Calculated distance to the site's neighbours and change in volume per atom for point defects in crystals that contain fluorine

Below are the distance to the site's neighbours and change in volume per atom of 10 point defects in crystals that contain fluorine. All values were calculated with PBE using the unnamed plane-wave code.

| crystal | crystal structure | defect | mean distance to neighbours (Å) | change in volume (%) |
|---|---|---|---|---|
| AgHF2 | R-3m | S-doped, cell of 32 atoms | 1.75 | 2.46 |
| BeF2 | P3_121 | 11.1% Li | 1.85 | 8.46 |
| ZrZnF6 | Fm-3m | 4.17% O | 2.03 | 0.37 |
| CdSnF6 | R-3 | Sb-doped, +3% biaxial strain in the (0001) plane, cell of 32 atoms | 2.04 | 0.93 |
| LiInTl2F6 | Fm-3m | Sn-doped, cell of 40 atoms | 2.18 | 0.99 |
| CaClF | P6_3/mmc | La-doped, cell of 24 atoms | 2.42 | 2.26 |
| Ag2F | CdI2 type | 25% H | 2.54 | −0.82 |
| Cs2Tl2Cl3F3 | R3m | Pb-doped, cell of 30 atoms | 2.67 | 0.25 |
| KCaCO3F | P-6m2 | Na-doped, cell of 28 atoms | 2.80 | −2.36 |
| Cs3TeF | Pm-3m | As-doped, cell of 35 atoms | 4.16 | −0.26 |

Change in volume per atom ranges from −2.36 % for Na-doped KCaCO3F to 8.46 % for BeF2 with 11.1% Li. Where the change in volume per atom is larger, the distance to the site's neighbours tends to be smaller. Compared with ZrZnF6 with 4.17% O, La-doped CaClF has the larger change in volume per atom (2.26 % against 0.37 %), yet its distance to the site's neighbours, at 2.42 Å against 2.03 Å, is larger.